Computed work function and maximum atomic spin moment of films that contain boron

Here we turn to 7 films that contain boron. Their work function and maximum atomic spin moment, as listed in the table, come from calculations with PBE performed in VASP.

```
crystal,crystal structure,film,work function (eV),max. spin moment of an atom (μB)
CoNi3B2(110),Fmm2,3.6 Å,4.649,1.222
CoNiB(110),Fmmm,7.2 Å,4.700,1.282
Mn3CoB4(001),–,"8 Å, Co at the surface",4.945,1.964
FeNi3B2(110),Fmm2,5.4 Å,4.600,2.597
Mg2MnB6(001),C2/m,12.4 Å,3.647,2.649
Fe3CoB2(110),Fmm2,7.2 Å,4.324,2.701
FeCoB(110),Fmmm,7.2 Å,4.400,2.742
```

The table shows a general tendency for the work function to decrease with increasing maximum atomic spin moment, even if individual crystals depart from it. The tendency is not without exceptions. Thus Mn3CoB4(001) has a larger maximum atomic spin moment than CoNi3B2(110) (1.964 μB against 1.222 μB), yet its work function is larger: 4.945 eV compared with 4.649 eV. Within this set, Mn3CoB4(001) shows the largest work function and Mg2MnB6(001) the smallest.